# Crystals of space group Fm-3m and their calculated phonon-limited resistivity at 300 K, longitudinal speed of sound and electron–phonon coupling constant

The following table holds calculated values. It gives the phonon-limited resistivity at 300 K, longitudinal speed of sound and electron–phonon coupling constant for 15 crystals of space group Fm-3m. The calculations used PBEsol in the unnamed code.

```
crystal  resistivity from phonons at 300 K (μΩ cm)  longitudinal speed of sound (km/s)  electron–phonon coupling λ
Y6Al2C                                        71.6                                5.23                       0.510
Sc6Ga2O                                       58.6                                5.90                       0.417
AlPt7                                         14.5                                4.38                       0.416
Mg2Sc6O                                       65.5                                6.36                       0.401
Sc6Al2O                                       45.1                                6.78                       0.356
Y6Al2O                                        40.9                                5.11                       0.343
NbMo3                                          5.7                                6.35                       0.335
Sc6In2O                                       48.8                                5.44                       0.332
AlPd7                                         14.5                                5.03                       0.280
InPd7                                         13.7                                4.71                       0.243
CuAu7                                          3.7                                3.38                       0.201
GaCu7                                          3.6                                5.15                       0.180
LiAg7                                          2.7                                3.96                       0.151
CuAg7                                          2.2                                4.10                       0.146
Cu7Rh                                          6.4                                5.16                       0.143
```

Where the phonon-limited resistivity at 300 K is higher, the longitudinal speed of sound is usually higher too. Compare Y6Al2O with NbMo3. The phonon-limited resistivity at 300 K is higher for Y6Al2O (40.9 μΩ cm against 5.7 μΩ cm). The longitudinal speed of sound is lower for Y6Al2O (5.11 km/s against 6.35 km/s). This runs against the tendency.